This brief collects calculated values of surface energy and band gap for 10 films that contain oxygen. All calculations were done with PBE+D3 in CP2K.

| crystal | crystal structure | film | surface energy (J/m²) | band gap (eV) |
|---|---|---|---|---|
| LaLuO3(11-20) | P3m1 | 3.8 Å | 1.14 | 2.856 |
| AlNO4(100) | I-4 | 6.9 Å | -0.45 | 2.349 |
| Cd2As2O7(110) | C2/m | 5.6 Å | 0.69 | 1.898 |
| SnO2(0001) | P3_221 | 6.3 Å | 1.12 | 1.372 |
| GeSnO4(010) | Cmmm | 13.3 Å | 1.19 | 0.648 |
| CdO(110) | rock salt | 8.3 Å | 1.49 | 0.000 |
| CuBiTeO(100) | P4/nmm | 4.0 Å | 0.55 | 0.000 |
| Sr2CuO3(001) | Immm | 19.1 Å | 0.84 | 0.000 |
| CsO2(100) | I4/mmm | 6.7 Å | 0.31 | 0.000 |
| Bi2SO2(100) | I4/mmm | 5.7 Å | 1.05 | 0.000 |

The surface energy does not follow the band gap in any clear way across this set. Of all entries, AlNO4(100) shows the lowest surface energy, -0.45 J/m², while CdO(110) shows the highest, 1.49 J/m².